Calculated change in volume per atom, substitution energy and distance to the site's neighbours for point defects in crystals that contain tellurium

For 10 point defects in crystals that contain tellurium, the table gives the change in volume per atom, substitution energy and distance to the site's neighbours as calculated with PBE+D3(BJ) in CP2K 2026.2.

```
crystal     crystal structure                      defect  change in volume (%)  substitution energy (eV)  mean distance to neighbours (Å)
Cd4TeSe2S                P3m1  In-doped, cell of 32 atoms                   1.2                       0.7                             2.66
AlCuTe2                 I-42d  Cd-doped, cell of 32 atoms                   1.1                       0.5                             2.79
In2BiSbTe6                 Cm  Pb-doped, cell of 30 atoms                   0.4                       0.3                             3.15
ZnCd2HgTe4                I-4  Ga-doped, cell of 32 atoms                  -0.1                       0.3                             2.78
Cd2TeSe                  P3m1  Cl-doped, cell of 36 atoms                   1.3                       0.2                             2.87
Te                     P3_121  As-doped, cell of 27 atoms                  -1.8                       0.2                             2.75
BiSb3Te5S                 R3m  Se-doped, cell of 40 atoms                  -0.7                      -0.1                             2.85
Sb4Te5Se                 R-3m  Pb-doped, cell of 30 atoms                   0.3                      -0.2                             3.11
Hg2TeS                   P3m1  Ga-doped, cell of 36 atoms                  -0.7                      -0.7                             2.56
Zn2HgTe2Se              I-4m2  Li-doped, cell of 30 atoms                  -2.0                      -1.0                             2.64
```

On the whole, the change in volume per atom is larger where the substitution energy is higher. Against this tendency, As-doped Te has a higher substitution energy than Pb-doped Sb4Te5Se (0.2 eV against -0.2 eV) and still a smaller change in volume per atom (-1.8 % against 0.3 %). For the substitution energy, the extremes are In-doped Cd4TeSe2S at 0.7 eV and Li-doped Zn2HgTe2Se at -1.0 eV. For the 3 crystals that contain mercury, the substitution energy averages -0.5 eV. The other crystals average 0.2 eV. Here the defects are treated as neutral, with their energies given for exchange of atoms with the pure elements.